## Calculated volume per atom, density and formation energy of crystals that contain copper

The entries in the table are the volume per atom, density and formation energy of 10 crystals that contain copper, computed with PBEsol in the unnamed code. Unlike the other columns, the mean atomic mass needs no calculation. It is fixed by the formula alone.

| crystal | structure | volume per atom (Å³) | density (g/cm³) | formation energy (eV/atom) | mean atomic mass (u) |
|---|---|---|---|---|---|
| GaCuS2 | Pmn2_1 | 15.590 | 5.26 | -0.260 | 49 |
| CuGe2As3 | Cc | 21.820 | 5.50 | -0.013 | 72 |
| AlCu | P4/mmm | 12.972 | 5.79 | -0.168 | 45 |
| ZrCu | Cmcm | 16.907 | 7.60 | -0.146 | 77 |
| CuSn2 | fluorite | 21.744 | 7.66 | -0.007 | 100 |
| TiNbCu2 | P-6m2 | 14.342 | 7.75 | 0.174 | 67 |
| In2NiCu | C2/m | 17.322 | 8.43 | -0.136 | 88 |
| InCu2 | cubic Laves | 14.444 | 9.27 | -0.028 | 81 |
| AlCuPd2 | P4/mmm | 13.401 | 9.40 | -0.637 | 76 |
| LiCuAu2Se2 | P-6m2 | 16.411 | 10.50 | -0.109 | 104 |

The density ranges from 5.26 g/cm³ for GaCuS2 to 10.50 g/cm³ for LiCuAu2Se2. Crystals with a higher mean atomic mass tend to have a higher density as well, although the trend is not without exceptions. CuSn2 and AlCuPd2 go against this trend. CuSn2 has the higher mean atomic mass of the two (100 u against 76 u), yet its density, 7.66 g/cm³, is lower than that of AlCuPd2, 9.40 g/cm³. The volume per atom of CuSn2 is 21.744 Å³, while that of AlCuPd2 is 13.401 Å³. This difference is why CuSn2 ends up less dense than AlCuPd2, despite its heavier atoms, since density is the mean atomic mass divided by the volume per atom. One more exception involves ZrCu and TiNbCu2. If we compare the two, the mean atomic mass of ZrCu is higher, 77 u against 67 u. Its density, however, is lower: 7.60 g/cm³ for ZrCu and 7.75 g/cm³ for TiNbCu2.